Values of maximum gap near the Fermi level and maximum atomic spin moment across point defects in crystals that contain silicon

The table below lists the maximum gap near the Fermi level and maximum atomic spin moment of 9 point defects in crystals that contain silicon, all calculated with PBE in SIESTA. Before these calculations, all structures had been relaxed with PBEsol.

| crystal | crystal structure | defect | max. gap near the Fermi level (eV) | max. spin moment of an atom (μB) |
|---|---|---|---|---|
| MgAg2SiS4 | I-4 | Si-on-S antisite, cell of 32 atoms | 0.6 | 0.909 |
| Hf2SiSnO8 | Imm2 | Hf vacancy (site 2 of 2), cell of 23 atoms | 2.0 | 0.587 |
| MgSiO3 | C2/m | 25% Al | 4.4 | 0.499 |
| SiGeSnN4 | Cc | Nb-doped, cell of 28 atoms | 1.6 | 0.491 |
| MgZnSi2N4 | Pc | C-doped, cell of 32 atoms | 2.7 | 0.491 |
| Si3Ge3N8 | R-3m | B-doped, cell of 28 atoms | 2.1 | 0.273 |
| SiO2 | Fddd | B-doped, cell of 36 atoms | 5.5 | 0.263 |
| ZnCdSiO4 | I2_12_12_1 | Cd vacancy, cell of 27 atoms | 2.4 | 0.249 |
| Si2CO6 | C2 | B-doped, cell of 54 atoms | 6.2 | 0.196 |

On the whole, the maximum atomic spin moment goes down as the maximum gap near the Fermi level goes up. Expect some exceptions. An exception to watch for is MgSiO3 with 25% Al. Its maximum gap near the Fermi level of 4.4 eV is above the 2.1 eV of B-doped Si3Ge3N8, and still its maximum atomic spin moment (0.499 μB) is larger than that of B-doped Si3Ge3N8 (0.273 μB). The largest maximum gap near the Fermi level belongs to B-doped Si2CO6, with 6.2 eV, and the smallest maximum gap near the Fermi level to the Si-on-S antisite in MgAg2SiS4, with 0.6 eV.